Here we have 12 crystals of space group P-6m2. Their minimum direct gaps were computed with r2SCAN+rVV10, using VASP 6.6.1. The structures used here had already been relaxed with r2SCAN+D3(BJ). The mean atomic mass column is not a result of the calculations but follows from the formula.

| crystal | mean atomic mass (u) | minimum direct gap (eV) |
|---|---|---|
| AlB5N6 | 13.8 | 3.20 |
| GaInS2 | 62.2 | 1.53 |
| Mo3SnS8 | 55.3 | 1.43 |
| InS | 73.4 | 1.22 |
| W2Se3S | 106.1 | 0.79 |
| InSe | 96.9 | 0.79 |
| GaTlS2 | 84.6 | 0.71 |
| InTe | 121.2 | 0.71 |
| Mo2Se3S | 76.8 | 0.70 |
| ZnSnTeSe | 97.7 | 0.67 |
| B6AsN5 | 17.5 | 0.47 |
| B6PN5 | 13.8 | 0.47 |

Look at InS 1.22 eV, InSe 0.79 eV, InTe 0.71 eV: a single element moves down its group, and the minimum direct gap goes down every time. The mean atomic mass and the minimum direct gap appear to vary independently across this table.